# A table of change in volume per atom and substitution energy for chlorine-doped crystals that contain selenium

For 19 chlorine-doped crystals that contain selenium, the change in volume per atom and substitution energy were calculated with PBE+D3(BJ). The calculations were done in GPAW 26.7.0. The table shows the results.

| crystal | crystal structure | defect | change in volume (%) | substitution energy (eV) |
|---|---|---|---|---|
| NbSeS | P-3m1 | Cl-doped, cell of 24 atoms | -0.1 | -1.053 |
| NbWSe4 | P-3m1 | Cl-doped, cell of 36 atoms | -0.4 | -1.024 |
| Hf2TiSe3S3 | P3m1 | Cl-doped, cell of 36 atoms | 0.7 | -0.926 |
| TaSe2 | P6_3/mmc | Cl-doped, cell of 24 atoms | -0.5 | -0.887 |
| ZrHfSeS3 | P3m1 | Cl-doped, cell of 24 atoms | -0.2 | -0.835 |
| ZrHf2Se6 | P-3m1 | Cl-doped, cell of 36 atoms | -0.5 | -0.770 |
| HfSeS | P3m1 | Cl-doped, cell of 27 atoms | -0.7 | -0.677 |
| Sn2SeS3 | P2/m | Cl-doped, cell of 24 atoms | 0.4 | -0.610 |
| NbMoSe3S | P3m1 | Cl-doped, cell of 36 atoms | 0.0 | -0.573 |
| TaWSe3S | P3m1 | Cl-doped, cell of 24 atoms | 0.3 | -0.410 |
| Zr2SeS3 | P3m1 | Cl-doped, cell of 24 atoms | -0.1 | -0.256 |
| ZrHf3Se3S5 | Pm | Cl-doped, cell of 24 atoms | -0.3 | -0.134 |
| Sb4Se3SI4 | Pm | Cl-doped, cell of 24 atoms | 0.2 | 0.285 |
| Ga2In2SeS3 | P3m1 | Cl-doped, cell of 32 atoms | 0.2 | 0.567 |
| W3MoSe4S4 | P-6m2 | Cl-doped, cell of 36 atoms | -0.6 | 0.688 |
| GaSe | R3m | Cl-doped, −1% biaxial strain in the (0001) plane, cell of 28 atoms | -0.3 | 0.845 |
| Mo2SeS3 | P-3m1 | Cl-doped, cell of 36 atoms | -0.7 | 1.121 |
| Mo4TeSeS6 | P3m1 | Cl-doped, cell of 36 atoms | 0.0 | 1.202 |
| MoSeS | C2/m | Cl-doped, cell of 24 atoms | -0.1 | 1.229 |

The mean change in volume per atom differs between two groups. It is -0.1 % for the 15 crystals that contain sulfur. It is -0.4 % for the others. Knowing the change in volume per atom of a crystal in this table does not help much to guess its substitution energy.